Calculated band gap, formation energy and volume per atom of crystals of 5 elements

We report the band gap, formation energy and volume per atom of 10 crystals of 5 elements, calculated at the SCAN level with VASP. The mean atomic mass requires no calculation, as it is fixed by the chemical formula.

| crystal | structure | band gap (eV) | formation energy (eV/atom) | volume per atom (Å³) | mean atomic mass (u) |
|---|---|---|---|---|---|
| BaSrHfGeO6 | F-43m | 4.8 | -3.1428 | 12.6 | 57.2 |
| LaTiAlSnO6 | F-43m | 2.3 | -3.0696 | 11.4 | 42.8 |
| KLiTaNbO6 | R3 | 3.2 | -2.7875 | 12.5 | 41.6 |
| La2HSeSF | P3m1 | 2.3 | -2.6064 | 19.6 | 68.1 |
| KCdCClO3 | P-6m2 | 2.1 | -1.6725 | 16.2 | 35.3 |
| Ti2Al2Cu2PtRh | P-4m2 | 0.0 | -0.8644 | 13.8 | 71.8 |
| Ti2Al2NiCu2Pt | P-4m2 | 0.0 | -0.7567 | 13.3 | 66.3 |
| TiGeSn2Se4S4 | C2 | 1.3 | -0.5387 | 28.2 | 66.8 |
| SiGeSn2Se4S4 | C2 | 2.1 | -0.4250 | 27.7 | 65.2 |
| Si2Ge3SnPbC | Pmm2 | 0.0 | 0.3480 | 22.4 | 76.5 |

Averaged over the 4 crystals that contain oxygen, the band gap is 3.1 eV. For the other crystals the mean is 0.9 eV. A higher formation energy is, for the most part, accompanied by a smaller band gap. Comparing SiGeSn2Se4S4 with Ti2Al2Cu2PtRh illustrates a departure from the trend. With a formation energy of -0.4250 eV/atom against -0.8644 eV/atom, SiGeSn2Se4S4 might be expected to follow the pattern, yet its band gap of 2.1 eV is larger than the 0.0 eV found for Ti2Al2Cu2PtRh.